Results for films that contain mercury: minimum direct gap, surface energy, mean nearest-neighbour distance and ionisation energy

The table below lists 13 films that contain mercury with their minimum direct gap, surface energy, mean nearest-neighbour distance and ionisation energy. All values were calculated with PBEsol in Quantum ESPRESSO 7.5.

| crystal | crystal structure | film | minimum direct gap (eV) | surface energy (J/m²) | mean nearest-neighbour distance (Å) | ionisation energy (eV) |
|---|---|---|---|---|---|---|
| Zn3Hg2SeS4(11-20) | R3m | 5.9 Å | 1.80 | 0.34 | 2.3224 | 5.96 |
| CdHgS2(11-20) | P3m1 | 8.3 Å | 1.33 | 0.29 | 2.4758 | 5.89 |
| MgHg2SeS2(11-20) | P3m1 | 8.4 Å | 1.20 | 0.30 | 2.4733 | 5.75 |
| Hg5Se2S3(11-20) | R3m | 6.4 Å | 1.03 | 0.22 | 2.5126 | 5.61 |
| CdHgTeS(11-20) | P3m1 | 6.6 Å | 1.33 | 0.18 | 2.5516 | 5.57 |
| CdHgSeS(11-20) | R3m | 6.4 Å | 1.08 | 0.31 | 2.5153 | 5.56 |
| Hg2AsI(11-20) | R3m | 6.8 Å | 1.61 | 0.10 | 2.5852 | 5.53 |
| Hg3SeS2(100) | I-4m2 | 8.4 Å | 0.59 | 0.20 | 2.5020 | 5.40 |
| Cd2HgTe2Se(11-20) | P3m1 | 6.7 Å | 1.15 | 0.26 | 2.6885 | 5.22 |
| Cu2HgI4(101) | I-42m | 16.2 Å | 0.86 | 0.13 | 2.5729 | 5.16 |
| Cd2Hg3Te3Se2(100) | Imm2 | 9.0 Å | 0.71 | 0.21 | 2.6758 | 5.08 |
| Hg5Te4Se(010) | Cm | 4.6 Å | 1.24 | 0.14 | 2.6902 | 5.07 |
| HgTe(10-10) | P3_221 | 5.2 Å | 0.62 | 0.40 | 2.8040 | 4.46 |

Zn3Hg2SeS4(11-20) has the highest ionisation energy of all entries (5.96 eV), while HgTe(10-10) has the lowest (4.46 eV). The ionisation energy and the mean nearest-neighbour distance tend to move in opposite directions: where the ionisation energy is higher, the mean nearest-neighbour distance is usually smaller. An exception: CdHgTeS(11-20) has an ionisation energy of 5.57 eV and Hg3SeS2(100) one of 5.40 eV, so the ionisation energy of CdHgTeS(11-20) is higher. Even so, the mean nearest-neighbour distance of CdHgTeS(11-20) (2.5516 Å) is larger than that of Hg3SeS2(100) (2.5020 Å). Among the entries, 7 crystals contain sulfur. Their ionisation energy averages 5.68 eV, and that of the other crystals 5.09 eV.